Below are 10 bromine-doped crystals that contain oxygen. For each one, the table gives change in volume per atom and distance to the site's neighbours. The values come from PET-OMat-S calculations in UPET.

```
crystal     crystal structure                      defect  change in volume (%)  mean distance to neighbours (Å)
YBi2ClO4               P4/mmm  Br-doped, cell of 32 atoms                  1.04                             3.66
Na3ClO                  Pm-3m  Br-doped, cell of 40 atoms                  0.62                             3.24
HfO2                   P2_1/c  Br-doped, cell of 24 atoms                  3.31                             2.56
MgZn2O3                    Cm  Br-doped, cell of 36 atoms                  4.60                             2.54
GeO2                 P4_12_12  Br-doped, cell of 24 atoms                 10.96                             2.49
MgZnO2                   P3m1  Br-doped, cell of 32 atoms                  5.48                             2.47
Mg3In2SiO8                 Cm  Br-doped, cell of 28 atoms                 11.65                             2.43
NiO                 rock salt  Br-doped, cell of 32 atoms                  5.61                             2.36
Ag3SeNO3                  R3c  Br-doped, cell of 32 atoms                 -1.71                             1.91
CsRbCl2O6                 R3m  Br-doped, cell of 30 atoms                 -0.67                             1.69
```

Knowing the distance to the site's neighbours of a crystal here does not help to guess its change in volume per atom. For the 3 crystals that contain chlorine, the mean change in volume per atom comes to 0.33 %. For all other crystals, it comes to 5.70 %. Compare Br-doped MgZnO2 and Br-doped Mg3In2SiO8. The distance to the site's neighbours is almost equal (2.47 Å, 2.43 Å). The change in volume per atom is not (5.48 %, 11.65 %). The change in volume per atom ranges from -1.71 % for Br-doped Ag3SeNO3 to 11.65 % for Br-doped Mg3In2SiO8.